The following table summarizes the volume per atom and density of 10 crystals that contain germanium, as calculated with SIESTA at the RPBE level. The mean atomic mass is included for reference and is derived from the chemical formula rather than from the calculations.

| crystal | structure | volume per atom (Å³) | density (g/cm³) | mean atomic mass (u) |
|---|---|---|---|---|
| SiGeO4 | F-43m | 19.923 | 2.29 | 27.45 |
| YGeSbS4 | I-4m2 | 24.654 | 3.96 | 58.79 |
| SiGe2 | fluorite | 20.954 | 4.58 | 57.78 |
| GeBiSbS4 | I-4m2 | 25.687 | 4.91 | 75.94 |
| NbGe2Sn | P-4m2 | 29.496 | 5.02 | 89.22 |
| Sc2GeTe4 | I-4m2 | 30.857 | 5.17 | 96.13 |
| TiGe | rock salt | 18.325 | 5.46 | 60.25 |
| Ge2SnPb | P-4m2 | 33.492 | 5.84 | 117.79 |
| La3Ge2N3O4 | Immm | 13.555 | 6.82 | 55.67 |
| V2WGe6 | C222 | 15.630 | 8.52 | 80.17 |

Among the crystals considered, Ge2SnPb has the largest volume per atom, at 33.492 Å³, while the smallest volume per atom, 13.555 Å³, is obtained for La3Ge2N3O4. A higher mean atomic mass is generally accompanied by a larger volume per atom, although the trend is not strict. Contrary to this tendency, V2WGe6 has a higher mean atomic mass than YGeSbS4 (80.17 u against 58.79 u), while its volume per atom is smaller (15.630 Å³ against 24.654 Å³).